Using VASP 6.6.1 at the r2SCAN+rVV10 level, we computed the effective electron mass and minimum direct gap of 9 crystals of space group Amm2 that contain oxygen. The table collects these results. Each crystal structure was first relaxed with PBE, and the calculations started from these geometries. The mean atomic mass in the table is not a result of the calculations. It follows from the formula alone.

\begin{tabular}{lrrr}
\hline
crystal & mean atomic mass (u) & electron mass (mₑ) & minimum direct gap (eV) \\
\hline
KSn2BiO6 & 58.15 & 0.3 & 2.3 \\
ZrTiGe2O6 & 38.03 & 0.4 & 1.8 \\
TiSnPb2O6 & 67.70 & 0.5 & 2.1 \\
WMoO6 & 46.97 & 0.5 & 1.9 \\
TaPb2BiO6 & 90.03 & 0.6 & 2.3 \\
Sr2ZrTiO6 & 41.03 & 0.7 & 2.9 \\
KLaTi2O6 & 36.97 & 1.0 & 2.9 \\
Ca2ZrTiO6 & 31.52 & 1.1 & 3.8 \\
NaLuTi2O6 & 38.97 & 1.9 & 3.3 \\
\hline
\end{tabular}

In most cases, the crystal with the larger minimum direct gap also has the larger effective electron mass. KSn2BiO6 and WMoO6 go against this. The minimum direct gap is larger for KSn2BiO6 (2.3 eV) than for WMoO6 (1.9 eV), whereas the effective electron mass of KSn2BiO6, 0.3 mₑ, is smaller than that of WMoO6, 0.5 mₑ. Among the crystals that contain titanium, 6 in number, the effective electron mass averages 0.9 mₑ. The other crystals average 0.5 mₑ. No crystal in the table exceeds NaLuTi2O6 in effective electron mass (1.9 mₑ), and none falls below KSn2BiO6 (0.3 mₑ).